Band gap and mean nearest-neighbour distance of selected films that contain zinc

For 9 films that contain zinc I calculated band gap and mean nearest-neighbour distance with LDA. The runs were done in GPAW, and the results are in the table.

```
crystal,crystal structure,film,band gap (eV),mean nearest-neighbour distance (Å)
MnZnTe2(001),Pnnm,8.3 Å,0.0,2.68
ZnGeN2(100),Pna2_1,13.5 Å,1.1,1.85
Zn2SeS(11-20),P3m1,3.8 Å,2.8,2.26
ZnGaNiBi(11-20),P3m1,8.1 Å,0.0,2.42
Zn3SeS2(010),Cc,17.2 Å,2.0,2.29
Zn2AsBr(11-20),R3m,8.1 Å,1.1,2.36
ZnCu(11-20),R-3m,6.5 Å,0.0,2.47
NaZn2Ga2(100),I4/mmm,5.9 Å,0.0,2.55
LiZn(001),Fd-3m,5.9 Å,0.0,2.54
```

In most cases, the crystal with the larger mean nearest-neighbour distance has the smaller band gap. Zn3SeS2(010) and ZnGeN2(100) do not fit the tendency. The mean nearest-neighbour distance of Zn3SeS2(010) is larger (2.29 Å against 1.85 Å), while its band gap is larger (2.0 eV against 1.1 eV). Of all entries, MnZnTe2(001) has the largest mean nearest-neighbour distance, at 2.68 Å. ZnGeN2(100) has the smallest, at 1.85 Å.